Listed below are 11 crystals of space group Cm with their density and shear modulus, all calculated in UPET with PET-OMAD-S.

```
crystal	density (g/cm³)	shear modulus (GPa)
Al4SbAs2P	3.603	33.9
Si5Ge3Sn4	4.213	25.0
Cd4TeS3	5.196	15.5
AlGa3O6	5.337	79.7
YGaN2	5.494	45.4
Ge3TeSeS	5.576	25.7
AlGa5N6	5.665	103.4
Pb4IBr7	5.669	5.7
Ga3In3Sb5N	5.898	23.0
Pd8Ge4Sn3Pb	10.093	37.6
Zr2Hf2CN3	10.441	150.5
```

Zr2Hf2CN3 has the highest density in the table (10.441 g/cm³). The lowest belongs to Al4SbAs2P (3.603 g/cm³). The density does not follow the shear modulus in any clear way here.